**Elastic constant C33, Drude plasma energy and product of resistivity and mean free path for a set of elemental crystals**

We calculated the elastic constant C33, Drude plasma energy and product of resistivity and mean free path of 9 elemental crystals. The method was PBE, and the program was SIESTA.

```
crystal,C33 (GPa),Drude plasma energy (eV),resistivity × mean free path (×10⁻¹⁶ Ω m²)
Sn (I4/mmm),44.39,10.68,6.64
Ir (fcc),551.68,10.51,3.71
Ru (hcp),651.23,8.59,4.69
Pt (fcc),289.88,8.44,3.60
Mg (hcp),70.69,7.78,9.54
Pd (fcc),194.85,7.01,4.41
Li (hcp),34.88,6.56,9.57
Na (hcp),18.08,6.16,14.02
Ti (hcp),195.52,3.81,11.82
```

The table shows a trend. When the elastic constant C33 is higher, the product of resistivity and mean free path is mostly smaller. Sn and Ti are a counterexample. With 195.52 GPa against 44.39 GPa, Ti has the higher elastic constant C33. But its product of resistivity and mean free path is larger: 11.82 ×10⁻¹⁶ Ω m², against 6.64 ×10⁻¹⁶ Ω m² for Sn. The same happens with Ru and Pt. Here Ru has the higher elastic constant C33 (651.23 GPa, while Pt has 289.88 GPa). Still, Ru has the larger product of resistivity and mean free path: 4.69 ×10⁻¹⁶ Ω m² against 3.60 ×10⁻¹⁶ Ω m². The elastic constant C33 is almost equal for Pd (194.85 GPa) and Ti (195.52 GPa). The product of resistivity and mean free path is not: 4.41 ×10⁻¹⁶ Ω m² for Pd, 11.82 ×10⁻¹⁶ Ω m² for Ti.